Here are the gap between filled and empty levels and defect formation energy for 10 point defects in crystals that contain cadmium. All values were calculated with PBEsol, using VASP 6.6.1.

| crystal | crystal structure | defect | gap between filled and empty levels (eV) | defect formation energy (eV) |
|---|---|---|---|---|
| Cd3Hg3Se5S | P3m1 | S-on-Se antisite (site 1 of 5), cell of 36 atoms | 0.000 | 0.003 |
| HgCdSe2 | Cm | O interstitial, cell of 25 atoms | 0.031 | 0.137 |
| Ga2Cd3O6 | R3m | Cu interstitial, cell of 34 atoms | 0.000 | 0.150 |
| Cd3HgSeS3 | P3m1 | Cd interstitial, cell of 33 atoms | 0.000 | 0.878 |
| Zn2CdHgS4 | Cm | Hg-on-Cd antisite, +1% biaxial strain in the (10-10) plane, cell of 32 atoms | 0.574 | 0.912 |
| ZnCdTeSe | P3m1 | Zn vacancy, cell of 35 atoms | 0.000 | 2.456 |
| CdSe | wurtzite | Se interstitial, cell of 37 atoms | 0.167 | 2.561 |
| Zn5CdO6 | R3 | O vacancy (site 2 of 4), cell of 23 atoms | 0.840 | 3.251 |
| Zn6Cd2SeS7 | P3m1 | Zn vacancy (site 3 of 6), cell of 47 atoms | 0.000 | 3.965 |
| ZnCdSnO4 | Imma | Cd-on-Sn antisite, cell of 28 atoms | 0.000 | 4.408 |

In this table, the defect formation energy and the gap between filled and empty levels are not related in any clear way. Taking the 4 crystals that contain mercury on their own, their defect formation energy averages 0.482 eV, against 2.799 eV for the rest. The defect formation energy ranges from 0.003 eV for the S-on-Se antisite in Cd3Hg3Se5S to 4.408 eV for the Cd-on-Sn antisite in ZnCdSnO4. The defects are neutral, and their energies are for atoms exchanged with the pure elements.